The table below lists the effective hole masses of 11 crystals of four elements, calculated with RPBE in GPAW 26.7.0. The crystal structures had been relaxed with PBE before these calculations. Note that the mean atomic mass column comes from the chemical formula, not from the calculations.

```
crystal     structure  hole mass (mₑ)  mean atomic mass (u)
ZrHfPb2O6        P4mm             0.6                    78
CsInTeSe         Fmmm             0.6                   114
Na3BiSbCl9       P3m1             0.7                    51
ScGa2BP4           Pm             0.7                    40
Li2TaNbS6          R3             0.8                    48
Tl3BiSbCl9       P3m1             0.9                    90
Rb3BiSbCl9       P3m1             1.2                    65
YAl2InO6           R3             1.7                    35
Mg2TiSiO6          R3             1.7                    22
Li2TaNbO6          R3             1.9                    38
LuSc2AlO6          R3             2.0                    39
```

The 5 crystals that contain oxygen have a mean effective hole mass of 1.6 mₑ, against 0.8 mₑ for the others. As a rule, though not without exceptions, a larger effective hole mass goes together with a lower mean atomic mass in this table. This does not hold for Rb3BiSbCl9 and ScGa2BP4. Although the effective hole mass of Rb3BiSbCl9 is larger (1.2 mₑ compared with 0.7 mₑ), its mean atomic mass is higher (65 u compared with 40 u).